Below you will find 7 crystals that contain platinum. Their longitudinal speed of sound, elastic constant C44 and minimum optical phonon frequency were calculated with PBEsol, and Quantum ESPRESSO 7.5 was the program used.

| crystal | longitudinal speed of sound (km/s) | C44 (GPa) | min. optical phonon at Γ (cm⁻¹) |
|---|---|---|---|
| PdPt3 (Cu3Au type) | 4.37 | 90.44 | 128.96 |
| Rb2PtH6 (Fm-3m) | 2.50 | 7.62 | 76.29 |
| V3Pt (Pm-3n) | 5.97 | 87.12 | 92.89 |
| TaTlPt (half-Heusler) | 3.96 | 65.24 | 131.25 |
| PtRhMo6 (Pm-3) | 5.93 | 68.57 | 103.07 |
| YPt3 (Cu3Au type) | 4.33 | 106.50 | 124.22 |
| LaPt2 (cubic Laves) | 4.18 | 87.09 | 59.15 |

Next, look at elastic constant C44 against minimum optical phonon frequency. Here the values do not follow any clear pattern. Among these crystals, TaTlPt has the highest minimum optical phonon frequency (131.25 cm⁻¹). The lowest value, 59.15 cm⁻¹, is found for LaPt2.